For 6 crystals with the Heusler structure that contain rhodium, the entropy at 298 K, Grüneisen parameter and volume per atom were calculated with PBEsol in Quantum ESPRESSO. The results are listed in the table below.

| crystal | entropy at 298 K (J/(K·mol of atoms)) | Grüneisen parameter at 300 K | volume per atom (Å³) |
|---|---|---|---|
| Al2CuRh | 30 | 2.25 | 13.1 |
| CuRh2Sn | 34 | 2.17 | 14.4 |
| LiAl2Rh | 24 | 1.66 | 13.4 |
| LiGa2Rh | 32 | 1.93 | 13.4 |
| LiIn2Rh | 35 | 2.01 | 16.5 |
| Mg2AgRh | 33 | 1.87 | 15.9 |

Sorted by volume per atom, the crystals fall roughly into the same order by entropy at 298 K. A larger volume per atom usually comes with a higher entropy at 298 K. LiAl2Rh and Al2CuRh run against this tendency. Although the volume per atom of LiAl2Rh is larger, 13.4 Å³ as against 13.1 Å³, its entropy at 298 K (24 J/(K·mol of atoms)) is lower than that of Al2CuRh (30 J/(K·mol of atoms)). Of the crystals listed, LiIn2Rh has the largest volume per atom, 16.5 Å³, and Al2CuRh has the smallest, 13.1 Å³.